# Calculated density of states near the Fermi level, volume per atom and density for crystals that contain oxygen

The following table gives the density of states near the Fermi level, volume per atom and density for 13 crystals that contain oxygen. These values come from PBE+D3(BJ) calculations carried out in CP2K. Mean atomic masses are obtained from the formula and are not results of the calculations.

```
crystal    structure  DOS within 0.2 eV of the Fermi level (states/eV per atom)  mean atomic mass (u)  volume per atom (Å³)  density (g/cm³)
GaSiGeO6          P2                                                      0.878                 29.60                  16.6              3.0
SrCuO2          Cmcm                                                      0.174                 45.79                  14.6              5.2
CuO2            Cmcm                                                      0.789                 31.85                   9.6              5.5
In2O           Pn-3m                                                      0.539                 81.88                  22.1              6.1
InCuO2          P3m1                                                      0.440                 52.59                  14.1              6.2
AgO2            Cmcm                                                      0.738                 46.62                  11.7              6.6
InAg3O2         R-3m                                                      0.145                 78.40                  19.0              6.8
CdAg2GeO4      P-3m1                                                      0.346                 58.10                  13.0              7.4
BaBiO3          C2/m                                                      0.046                 78.86                  17.2              7.6
Bi4Te3O3          C2                                                      0.120                126.67                  25.7              8.2
Bi4SbBrO4       C2/m                                                      0.079                110.16                  20.5              8.9
HgBiO2      P6_3/mmc                                                      0.576                110.39                  20.1              9.1
Bi2TeO2       I4/mmm                                                      0.040                115.51                  20.4              9.4
```

The density of states near the Fermi level mostly decreases as the mean atomic mass increases. The trend does not hold for HgBiO2 and SrCuO2. Although the mean atomic mass of HgBiO2 is higher (110.39 u compared with 45.79 u), its density of states near the Fermi level is higher, at 0.576 states/eV per atom against 0.174 states/eV per atom.